# Values of lattice parameter a and formation energy for crystals with the fluorite structure

Below are 10 crystals with the fluorite structure with their lattice parameter a and formation energy. The values come from calculations with rSCAN, run in GPAW 26.7.0. Unlike the other values, the mean atomic mass follows directly from the formula.

```
crystal  a (Å)  mean atomic mass (u)  formation energy (eV/atom)
TiH2      4.40                 16.63                     -0.5700
HfH2      4.70                 60.17                     -0.5536
TiO2      4.79                 26.62                     -3.0430
HfO2      5.05                 70.16                     -3.7513
SnO2      5.05                 50.24                     -1.6161
ZrO2      5.07                 41.07                     -3.7253
LaH2      5.66                 46.98                     -0.7485
RhSn2     6.35                113.44                     -0.3890
CuSn2     6.43                100.32                      0.1056
PdSn2     6.48                114.61                     -0.3266
```

Where the mean atomic mass is higher, the lattice parameter a is mostly larger as well. Not every pair fits. For HfH2 the mean atomic mass is 60.17 u, for ZrO2 it is 41.07 u, so HfH2 has the higher mean atomic mass. Its lattice parameter a, 4.70 Å, is still smaller than that of ZrO2, 5.07 Å. PdSn2 has the largest lattice parameter a in the table, 6.48 Å. TiH2 has the smallest lattice parameter a, 4.40 Å.